## Films that contain oxygen and their calculated mean nearest-neighbour distance and surface energy

The mean nearest-neighbour distance and surface energy given here for 9 films that contain oxygen were obtained by calculation, with rigid-ion Morse as the method and LAMMPS as the code.

```json
[
  {"crystal": "ZrO2(010)", "crystal structure": "P2_1/c", "film": "5.2 Å", "mean nearest-neighbour distance (Å)": 2.03, "surface energy (J/m²)": 3.8},
  {"crystal": "MgTiO3(11-20)", "crystal structure": "R-3", "film": "7.6 Å", "mean nearest-neighbour distance (Å)": 1.88, "surface energy (J/m²)": 1.7},
  {"crystal": "GeO2(001)", "crystal structure": "I4_1/amd", "film": "13.7 Å", "mean nearest-neighbour distance (Å)": 1.86, "surface energy (J/m²)": 1.6},
  {"crystal": "LiScO2(001)", "crystal structure": "P4_12_12", "film": "8.2 Å", "mean nearest-neighbour distance (Å)": 1.98, "surface energy (J/m²)": 1.3},
  {"crystal": "TiO2(001)", "crystal structure": "I4_1/amd", "film": "4.8 Å", "mean nearest-neighbour distance (Å)": 1.92, "surface energy (J/m²)": 1.3},
  {"crystal": "Mg5ZnO6(100)", "crystal structure": "C2/m", "film": "12.8 Å", "mean nearest-neighbour distance (Å)": 2.11, "surface energy (J/m²)": 1.1},
  {"crystal": "Sr3Al2O6(101)", "crystal structure": "I4/mmm", "film": "11.0 Å", "mean nearest-neighbour distance (Å)": 2.02, "surface energy (J/m²)": 1.0},
  {"crystal": "MnNiO2(110)", "crystal structure": "P4/mmm", "film": "8.7 Å", "mean nearest-neighbour distance (Å)": 2.12, "surface energy (J/m²)": 1.0},
  {"crystal": "ZrTiO4(110)", "crystal structure": "Pmc2_1", "film": "3.6 Å", "mean nearest-neighbour distance (Å)": 1.86, "surface energy (J/m²)": 0.8}
]
```

The surface energy gives little indication of the mean nearest-neighbour distance here, since the two do not follow each other in any clear way. Of the crystals in the table, ZrO2(010) has the highest surface energy, at 3.8 J/m², and ZrTiO4(110) the lowest surface energy, at 0.8 J/m².